For 8 crystals that contain silicon, the formation energy and volume per atom were calculated with MACE-MPA-0+D3(BJ) in MACE. The results are listed in the table below. The mean atomic mass follows from the formula of each crystal and therefore does not depend on the calculations.

| crystal | structure | mean atomic mass (u) | formation energy (eV/atom) | volume per atom (Å³) |
|---|---|---|---|---|
| Ba3Si6N2O12 | P-3 | 34.80 | -2.915 | 13.994 |
| CdSiO3 | C2/m | 37.70 | -2.224 | 12.060 |
| SiPbCl6 | C2 | 56.00 | -1.250 | 29.096 |
| ZrSi2N4 | P2_1/m | 29.06 | -1.175 | 12.346 |
| ZnSiN2 | P3m1 | 30.37 | -0.636 | 10.587 |
| SiGeS4 | Pccm | 38.16 | -0.556 | 24.595 |
| SrSi2 | P4_132 | 47.93 | -0.420 | 22.441 |
| SiGe3Sn2N8 | C2 | 42.53 | -0.231 | 12.350 |

With some exceptions, the crystals with larger volumes per atom are also those with higher mean atomic masses. Ba3Si6N2O12 and CdSiO3 run against this tendency. Although the volume per atom of Ba3Si6N2O12 is larger, 13.994 Å³ as against 12.060 Å³, its mean atomic mass (34.80 u) is lower than that of CdSiO3 (37.70 u). The volume per atom hardly differs between ZrSi2N4 and SiGe3Sn2N8, 12.346 Å³ against 12.350 Å³, whereas the mean atomic mass differs clearly, 29.06 u against 42.53 u. The 4 crystals that contain nitrogen have a mean volume per atom of 12.319 Å³. For the others the mean is 22.048 Å³. Of the crystals listed, SiPbCl6 has the largest volume per atom, 29.096 Å³, and ZnSiN2 has the smallest, 10.587 Å³.